The table below lists the volume per atom and density of 11 crystals of three elements, calculated with MACE-MPA-0 in MACE 0.3.16. The mean atomic mass column was taken from the formula, not from the calculations.

```
crystal   structure  volume per atom (Å³)  mean atomic mass (u)  density (g/cm³)
ZrHfN2         Pmma                 11.95                  74.4             10.3
Zn2HgO3        R-3m                 12.66                  63.2              8.3
Zr3CN2         Immm                 12.46                  52.3              7.0
GeSn3C4       P-43m                 14.89                  59.6              6.6
InCuO2         P3m1                 14.50                  52.6              6.0
Ag6TeSe5       P3m1                 27.02                  97.5              6.0
KZn9Co2      P6/mmm                 18.14                  62.1              5.7
SiGe4Sn3         R3                 25.19                  84.3              5.6
KLuF4          R-3m                 15.81                  48.3              5.1
LiLa5Si4       Amm2                 27.87                  81.4              4.8
Si3GeO8        P321                 16.75                  23.7              2.4
```

As a rule, where the volume per atom was larger, the density was lower. The trend did not hold for Ag6TeSe5 compared with KLuF4. Although Ag6TeSe5 had the larger volume per atom (27.02 Å³ versus 15.81 Å³), its density (6.0 g/cm³) was higher than that of KLuF4 (5.1 g/cm³). Although Ag6TeSe5 had more volume per atom than KLuF4, it was denser. The mean atomic mass explained this: 97.5 u for Ag6TeSe5 and 48.3 u for KLuF4. As density is mean atomic mass over volume per atom, the mass difference was the reason. Of the entries, 3 contain silicon. Their mean volume per atom was 23.27 Å³, against 15.93 Å³ for the others. The upper end of the volume per atom range was 27.87 Å³, for LiLa5Si4. The lower end was 11.95 Å³, for ZrHfN2.